### Minimum direct gap and mean nearest-neighbour distance of films with (100) faces that contain antimony

Calculated values of minimum direct gap and mean nearest-neighbour distance for 15 films with (100) faces that contain antimony follow. Method: PBE, program: VASP 6.6.1.

```
crystal          crystal structure                    film  minimum direct gap (eV)  mean nearest-neighbour distance (Å)
Ga2SbP(100)                 Pmn2_1                   6.2 Å                    0.958                                2.440
AlGa4SbAs4(100)               Imm2                   4.1 Å                    0.990                                2.451
Al2SbAs(100)                 P-4m2                  19.1 Å                    1.154                                2.558
GaIn2Sb2As(100)               Imm2                   8.9 Å                    0.738                                2.625
In5SbAs2P2(100)               Imm2                   6.6 Å                    0.764                                2.628
ZnSb(100)                     Pbca                   9.4 Å                    0.901                                2.651
In3SbAsP(100)                 Imm2                  11.1 Å                    0.425                                2.657
In3SbAs2(100)                 Imm2                   4.5 Å                    1.530                                2.667
Na2La2Sb2O(100)               Imm2                   9.4 Å                    0.401                                2.687
In5Sb2As3(100)                Imm2                   6.8 Å                    0.649                                2.712
BaCdSbF(100)                P4/nmm                   9.3 Å                    0.795                                2.724
In5Sb3As2(100)               I-4m2                   9.2 Å                    0.564                                2.749
GaIn2Sb3(100)                I-4m2                   9.2 Å                    0.484                                2.780
In5Sb4As(100)                I-4m2                   7.0 Å                    0.463                                2.815
NaZnSb(100)                      –  9 Å, Zn at the surface                    0.199                                2.852
```

A larger mean nearest-neighbour distance tends to go with a smaller minimum direct gap in this set. Counterexample: In3SbAs2(100), mean nearest-neighbour distance 2.667 Å, minimum direct gap 1.530 eV, against GaIn2Sb2As(100), mean nearest-neighbour distance 2.625 Å, minimum direct gap 0.738 eV. The mean nearest-neighbour distance is larger for In3SbAs2(100), the minimum direct gap larger. The same holds for BaCdSbF(100) and In3SbAsP(100). With 2.724 Å, BaCdSbF(100) has a larger mean nearest-neighbour distance than In3SbAsP(100) at 2.657 Å, but its minimum direct gap of 0.795 eV is larger than the value of 0.425 eV found for In3SbAsP(100). The minimum direct gap is largest for In3SbAs2(100) at 1.530 eV and smallest for NaZnSb(100) at 0.199 eV.